## Calculated values: mean nearest-neighbour distance, electron affinity and band gap of films with (11-20) faces

This table covers 9 films with (11-20) faces. For each it gives mean nearest-neighbour distance, electron affinity and band gap, as calculated with PBEsol using VASP.

| crystal | crystal structure | film | mean nearest-neighbour distance (Å) | electron affinity (eV) | band gap (eV) |
|---|---|---|---|---|---|
| ZrHgS3(11-20) | R-3c | 9.9 Å | 2.41 | 5.1 | 1.0 |
| AlGaInN3(11-20) | P3m1 | 8.1 Å | 1.91 | 4.4 | 1.0 |
| GaAgTeSe(11-20) | P3m1 | 7.7 Å | 2.49 | 4.3 | 1.0 |
| Ge4SnTe4S(11-20) | R3m | 6.3 Å | 2.63 | 4.3 | 0.4 |
| Al3Ga2Sb5(11-20) | R3m | 8.7 Å | 2.65 | 4.2 | 0.6 |
| Ga2InBiSb2(11-20) | P3m1 | 4.5 Å | 2.67 | 3.8 | 0.9 |
| Al4GaSb3P2(11-20) | R3m | 4.2 Å | 2.46 | 3.8 | 1.5 |
| Cd5Te2SeS2(11-20) | R3m | 4.3 Å | 2.54 | 3.7 | 2.0 |
| BaSrHgAs2(11-20) | P3m1 | 9.2 Å | 2.84 | 3.1 | 0.8 |

BaSrHgAs2(11-20) has the largest mean nearest-neighbour distance in the table, 2.84 Å. AlGaInN3(11-20) has the smallest mean nearest-neighbour distance, 1.91 Å. Most pairs of crystals follow one pattern. The one with the larger mean nearest-neighbour distance has the smaller electron affinity. Compare Ge4SnTe4S(11-20) and Al4GaSb3P2(11-20). The mean nearest-neighbour distance is larger for Ge4SnTe4S(11-20) (2.63 Å) than for Al4GaSb3P2(11-20) (2.46 Å). The electron affinity is larger for Ge4SnTe4S(11-20) (4.3 eV) than for Al4GaSb3P2(11-20) (3.8 eV).